Results for crystals that contain lead: formation energy and minimum direct gap

Using Quantum ESPRESSO at the PBEsol level, we calculated the formation energy and minimum direct gap of 15 crystals that contain lead. The values are listed below.

| crystal | formation energy (eV/atom) | minimum direct gap (eV) |
|---|---|---|
| CdPb4Se5 (I-4m2) | −0.314 | 0.64 |
| Sn2Pb3Te4Se (Cm) | −0.361 | 0.20 |
| Pb5Te4S (C2/m) | −0.408 | 0.53 |
| GePb4TeSe4 (R3m) | −0.438 | 0.24 |
| SnPbSeS (R3m) | −0.498 | 1.49 |
| Pb3SeS2 (Immm) | −0.551 | 0.16 |
| Zn3Pb5O8 (Imm2) | −1.109 | 1.67 |
| GePb3O5 (I4/mcm) | −1.283 | 1.76 |
| Cs2GePbBr6 (Fm-3m) | −1.342 | 0.87 |
| HfSn2Pb3O9 (Cmmm) | −1.800 | 2.63 |
| BaPbO2 (Pma2) | −1.899 | 1.74 |
| TiSnPb2O6 (Imm2) | −1.902 | 2.60 |
| SiPbO3 (cubic perovskite) | −1.938 | 3.11 |
| PbZrO3 (Pbam) | −2.562 | 2.69 |
| SrTi2PbO6 (Imm2) | −2.837 | 2.21 |

At the top of the range for formation energy is CdPb4Se5, with −0.314 eV/atom. At the bottom is SrTi2PbO6, with −2.837 eV/atom. If the crystals are compared in pairs, the one with the higher formation energy usually has the smaller minimum direct gap.

Compare CdPb4Se5 with Pb3SeS2: CdPb4Se5 has the higher formation energy (−0.314 eV/atom against −0.551 eV/atom) but the larger minimum direct gap (0.64 eV against 0.16 eV). Another pair that breaks the pattern is Zn3Pb5O8 and Cs2GePbBr6. Although Zn3Pb5O8 has the higher formation energy, at −1.109 eV/atom compared with −1.342 eV/atom, its minimum direct gap of 1.67 eV is larger than that of Cs2GePbBr6, which is 0.87 eV. For the 8 crystals that contain oxygen, the mean formation energy comes to −1.916 eV/atom. For all other crystals it is −0.559 eV/atom.

Bear in mind that these calculations say nothing about whether every crystal here can be synthesised. Some are known only as computed structures.